The data set covers 9 point defects in crystals that contain arsenic. Their gap between filled and empty levels and maximum atomic spin moment are computed values, from r2SCAN+rVV10 calculations run in VASP. Structures were taken as relaxed with PBEsol prior to the calculations reported here.

| crystal | crystal structure | defect | gap between filled and empty levels (eV) | max. spin moment of an atom (μB) |
|---|---|---|---|---|
| Al2AsP | R3m | P vacancy, +1.2% biaxial strain in the (0001) plane, cell of 27 atoms | 0.000 | 0.06 |
| B3SbAs2 | P3m1 | As vacancy (site 1 of 2), cell of 23 atoms | 1.014 | 0.34 |
| KCrAs2S7 | C2 | Te-doped, cell of 33 atoms | 1.079 | 2.88 |
| CdAs2O6 | P-31m | As vacancy, cell of 26 atoms | 0.619 | 0.61 |
| K4ZnAsP | R3m | Li-doped, cell of 28 atoms | 0.000 | 0.17 |
| NaAsF6 | R-3 | Si-doped, cell of 32 atoms | 0.000 | 0.16 |
| Na3AsSe3 | P2_13 | Si-doped, cell of 28 atoms | 1.132 | 0.21 |
| GaAs | wurtzite | Fe-doped, cell of 36 atoms | 0.165 | 3.52 |
| B2SbAs | P-4m2 | As vacancy, cell of 31 atoms | 0.000 | 0.11 |

There is a broad tendency for a larger gap between filled and empty levels to go with a larger maximum atomic spin moment. The trend does not hold for Si-doped Na3AsSe3 and Fe-doped GaAs. Although Si-doped Na3AsSe3 has the larger gap between filled and empty levels of the two (1.132 eV versus 0.165 eV), its maximum atomic spin moment of 0.21 μB is smaller than that of Fe-doped GaAs (3.52 μB).